The unnamed code was used with r2SCAN for all entries. The table holds minimum optical phonon frequency, static permittivity, minimum direct gap and volume per atom. It covers 11 crystals of three elements.

| crystal | min. optical phonon at Γ (cm⁻¹) | static relative permittivity | minimum direct gap (eV) | volume per atom (Å³) |
|---|---|---|---|---|
| YAl3O6 (R3) | 164.9 | 13.4 | 5.892 | 9.599 |
| Cs2BrF (R-3m) | 48.0 | 7.1 | 4.974 | 36.283 |
| B3BiO6 (C2) | 133.7 | 8.6 | 4.964 | 11.368 |
| ZrHfO4 (P-4m2) | 77.2 | 76.3 | 4.930 | 11.197 |
| ZrHfO4 (I-4m2) | 131.1 | 13.9 | 4.851 | 14.182 |
| Mg3ZnO4 (P4/mmm) | 151.1 | 12.3 | 4.399 | 9.408 |
| LuTaO4 (Cmc2_1) | 67.6 | 25.7 | 4.346 | 12.998 |
| NbAlO4 (C2/m) | 124.9 | 12.4 | 4.267 | 11.756 |
| RbLaS2 (R-3m) | 68.8 | 11.9 | 3.215 | 30.895 |
| AlGa4N5 (I-4m2) | 133.8 | 9.5 | 2.584 | 11.179 |
| In2CdTe4 (I-4) | 46.7 | 11.3 | 1.353 | 36.359 |

The top value of the minimum optical phonon frequency belongs to YAl3O6: 164.9 cm⁻¹. The bottom value belongs to In2CdTe4: 46.7 cm⁻¹. There is an inverse trend here. Where the volume per atom is larger, the minimum optical phonon frequency is mostly lower. Not every pair fits. ZrHfO4 (I-4m2) has the larger volume per atom, 14.182 Å³ compared with 11.197 Å³ for ZrHfO4 (P-4m2). Its minimum optical phonon frequency, 131.1 cm⁻¹, is higher than the 77.2 cm⁻¹ of ZrHfO4 (P-4m2). The volume per atom of ZrHfO4 (P-4m2) is 11.197 Å³. The volume per atom of AlGa4N5 is 11.179 Å³, nearly the same. The minimum optical phonon frequency is 77.2 cm⁻¹ for ZrHfO4 (P-4m2) and 133.8 cm⁻¹ for AlGa4N5. Group the crystals by whether they contain aluminium. The 3 that do average 141.2 cm⁻¹ in minimum optical phonon frequency. The others average 90.5 cm⁻¹.